# Band gap and mean nearest-neighbour distance of crystals that contain magnesium

Below are 10 crystals that contain magnesium. Their band gap and mean nearest-neighbour distance were calculated using r2SCAN as implemented in VASP.

```json
[
  {"crystal": "Mg3ZnS4", "structure": "Cm", "band gap (eV)": 3.5, "mean nearest-neighbour distance (Å)": 2.3918},
  {"crystal": "CaMgHN", "structure": "Imma", "band gap (eV)": 2.3, "mean nearest-neighbour distance (Å)": 2.1535},
  {"crystal": "Mg2SiGeN4", "structure": "Pc", "band gap (eV)": 4.1, "mean nearest-neighbour distance (Å)": 1.8384},
  {"crystal": "YMgAg", "structure": "P6_3/mmc", "band gap (eV)": 0.0, "mean nearest-neighbour distance (Å)": 2.9830},
  {"crystal": "Mg4CdO5", "structure": "I-4m2", "band gap (eV)": 2.3, "mean nearest-neighbour distance (Å)": 1.9969},
  {"crystal": "Mg14ZnSb", "structure": "P-6m2", "band gap (eV)": 0.0, "mean nearest-neighbour distance (Å)": 3.0850},
  {"crystal": "MgCu2S2", "structure": "P-4m2", "band gap (eV)": 0.5, "mean nearest-neighbour distance (Å)": 2.4101},
  {"crystal": "MgBeSe2", "structure": "R-3m", "band gap (eV)": 1.4, "mean nearest-neighbour distance (Å)": 2.5558},
  {"crystal": "MgZrO3", "structure": "Cm", "band gap (eV)": 3.5, "mean nearest-neighbour distance (Å)": 2.0175},
  {"crystal": "MgCdCu4", "structure": "I-4m2", "band gap (eV)": 0.0, "mean nearest-neighbour distance (Å)": 2.6015}
]
```

Crystals with a larger band gap tend to have a smaller mean nearest-neighbour distance. Compare Mg3ZnS4 and Mg4CdO5: 3.5 eV against 2.3 eV for the band gap, but 2.3918 Å against 1.9969 Å for the mean nearest-neighbour distance, so the mean nearest-neighbour distance of Mg3ZnS4 is larger despite its larger band gap.